**Films with (100) faces, surface energy and net spin moment per atom**

I calculated the surface energy and net spin moment per atom of 6 films with (100) faces with PBE, using GPAW 26.7.0, and collected the results in the table below.

```
crystal       crystal structure    film  surface energy (J/m²)  net moment per atom (μB)
MnCdTe2(100)             Pmn2_1   4.6 Å                  0.216                      1.25
CrGeTe2(100)               Pnnm  13.6 Å                  0.301                      1.00
LiCoAs(100)              P4/nmm   3.8 Å                  1.074                      0.29
CrMoO4(100)                Cmmm   9.7 Å                  1.131                      0.45
CeFeSi(100)              P4/nmm   6.1 Å                  1.409                      0.01
MnFe6(100)                 C2/m   8.9 Å                  2.645                      2.23
```

The surface energy and the net spin moment per atom do not follow each other in any clear way here. The surface energy is highest for MnFe6(100), at 2.645 J/m², and lowest for MnCdTe2(100), at 0.216 J/m².